Table of mean nearest-neighbour distance and work function for films with (10-10) faces that contain gold

Below are mean nearest-neighbour distance and work function of 11 films with (10-10) faces that contain gold. We calculated them with VASP at the PBE level.

| crystal | crystal structure | film | mean nearest-neighbour distance (Å) | work function (eV) |
|---|---|---|---|---|
| LiAuSn(10-10) | – | 8 Å, Sn at the surface | 2.831 | 4.52 |
| Y2AlAu2Sn(10-10) | – | 8 Å, Al at the surface | 2.756 | 4.32 |
| Au2Pd2Sn3Bi(10-10) | – | 15 Å, Bi at the surface | 2.761 | 4.13 |
| AuPdSn2(10-10) | – | 15 Å, Sn at the surface | 2.756 | 4.23 |
| CoAuAs2(10-10) | P-3m1 | 10.0 Å | 2.424 | 4.70 |
| CuAuSnSb(10-10) | – | 8 Å, Sb at the surface | 2.657 | 4.87 |
| AgAu(10-10) | R-3m | 6.8 Å | 2.812 | 4.78 |
| InAu2Pd2Sn3(10-10) | – | 15 Å, In at the surface | 2.756 | 3.91 |
| Cu3Au3Pb2Sb4(10-10) | – | 11 Å, Pb at the surface | 2.699 | 3.83 |
| AuSn(10-10) | NiAs type | 11.5 Å | 2.840 | 4.24 |
| AuPt(10-10) | R-3m | 6.6 Å | 2.755 | 5.52 |

The mean nearest-neighbour distance ranges from 2.424 Å for CoAuAs2(10-10) to 2.840 Å for AuSn(10-10). The table shows no clear link between mean nearest-neighbour distance and work function. Y2AlAu2Sn(10-10) and AuPt(10-10) have nearly the same mean nearest-neighbour distance, 2.756 Å and 2.755 Å. Their work function differs clearly: 4.32 eV against 5.52 eV.